# Maximum shift of a host atom and density of states near the Fermi level for point defects in crystals that contain silicon

This table holds calculated maximum shift of a host atom and density of states near the Fermi level for 10 point defects in crystals that contain silicon. The method is PBEsol, and the program is the unnamed code.

\begin{tabular}{lrrrr}
\hline
crystal & crystal structure & defect & max. shift of a host atom (Å) & DOS within 0.4 eV of the Fermi level (states/eV per atom) \\
\hline
CoNi2Si6 & Immm & C interstitial, cell of 37 atoms & 0.6 & 0.21 \\
CaMgSi2Ge2 & R3m & C interstitial, cell of 25 atoms & 0.7 & 0.18 \\
NbPt2Si3 & Pmc2\_1 & Si vacancy (next to 4 Nb and 2 Pt), cell of 23 atoms & 0.2 & 0.45 \\
CoRuSi2 & P2\_1 & Co vacancy, cell of 31 atoms & 0.1 & 0.53 \\
W2MoSi4Ge2 & Fmm2 & Ge vacancy, cell of 26 atoms & 0.2 & 0.37 \\
WSiC2 & P6\_3mc & W-on-Si antisite, cell of 32 atoms & 0.1 & 0.40 \\
WMoSi4C6 & P3m1 & C vacancy (site 5 of 6), cell of 47 atoms & 0.4 & 0.35 \\
TiTaSi4 & Amm2 & Ta-on-Ti antisite, cell of 30 atoms & 0.0 & 0.42 \\
SiGeSn2 & P3m1 & Ge vacancy (next to 4 Si), cell of 31 atoms & 2.3 & 0.24 \\
SiGe6Sn & R3m & Sn interstitial, cell of 33 atoms & 2.4 & 0.17 \\
\hline
\end{tabular}

- Of all entries, the Co vacancy in CoRuSi2 has the highest density of states near the Fermi level (0.53 states/eV per atom) and the Sn interstitial in SiGe6Sn the lowest (0.17 states/eV per atom).
- Crystals with a higher density of states near the Fermi level mostly have a smaller maximum shift of a host atom.
- Against this tendency, the density of states near the Fermi level of the Si vacancy in NbPt2Si3 exceeds that of the W-on-Si antisite in WSiC2 (0.45 states/eV per atom against 0.40 states/eV per atom), while its maximum shift of a host atom is larger: 0.2 Å against 0.1 Å.
- The 4 entries that contain germanium average 0.24 states/eV per atom in density of states near the Fermi level, against 0.39 states/eV per atom for all other entries.